### Maximum atomic spin moment, substitution energy and gap between filled and empty levels of selenium-doped crystals

The numbers below are calculated, not measured. They give maximum atomic spin moment, substitution energy and gap between filled and empty levels for 6 selenium-doped crystals, from r2SCAN+D3(BJ) runs in the unnamed code.

| crystal | crystal structure | defect | max. spin moment of an atom (μB) | substitution energy (eV) | gap between filled and empty levels (eV) |
|---|---|---|---|---|---|
| BeCl2 | Ibam | Se-doped, cell of 30 atoms | 0.380 | 2.93 | 1.58 |
| Zn2PN3 | Cmc2_1 | Se-doped, cell of 36 atoms | 0.123 | 4.13 | 0.55 |
| ZrI2Cl2 | P2/c | Se-doped, cell of 30 atoms | 0.432 | 2.46 | 0.72 |
| AgBC4N4 | P-43m | Se-doped, cell of 40 atoms | 0.408 | 2.88 | 0.00 |
| SbI3Cl8 | P-1 | Se-doped, cell of 36 atoms | 0.417 | 1.40 | 0.72 |
| ZnGa2O4 | spinel | Se-doped, cell of 28 atoms | 0.352 | 6.91 | 1.12 |

There is a rough inverse trend. A larger maximum atomic spin moment mostly comes with a lower substitution energy. The trend breaks for Se-doped ZrI2Cl2 and Se-doped SbI3Cl8. Their maximum atomic spin moments are 0.432 μB and 0.417 μB, their substitution energies 2.46 eV and 1.40 eV. So Se-doped ZrI2Cl2 has the larger maximum atomic spin moment but a higher substitution energy. The mean substitution energy is 2.26 eV for the 3 crystals that contain chlorine. For all others it is 4.64 eV. For the defects: they are neutral, and atoms go to or come from the pure elements.